**Crystals of space group Cm: mean nearest-neighbour distance and shear modulus**

Below are calculated mean nearest-neighbour distance and shear modulus for 8 crystals of space group Cm. The values come from SevenNet-0 calculations run in SevenNet 0.13.0.

```
crystal	mean nearest-neighbour distance (Å)	shear modulus (GPa)
Ag2HgSiTeSe2O	2.2324	8.80
Cd3Pb3Te3Se2S	2.9443	14.77
Si2Sn3	2.5461	16.46
Si7Ge4C	2.2483	31.78
Mg2Zn3O5	1.9954	41.65
BaSrHfTiO6	2.1176	76.21
SiGeSnC3	1.9837	89.55
HfTiN2	2.1713	110.54
```

The shear modulus ranges from 8.80 GPa for Ag2HgSiTeSe2O to 110.54 GPa for HfTiN2. Crystals with a larger mean nearest-neighbour distance tend to have a lower shear modulus. The trend does not hold for Si2Sn3 compared with Ag2HgSiTeSe2O. With a mean nearest-neighbour distance of 2.5461 Å against 2.2324 Å, Si2Sn3 still has the higher shear modulus, 16.46 GPa against 8.80 GPa. A similar mean nearest-neighbour distance does not imply a similar shear modulus: Mg2Zn3O5 has 1.9954 Å and 41.65 GPa, SiGeSnC3 has 1.9837 Å and 89.55 GPa.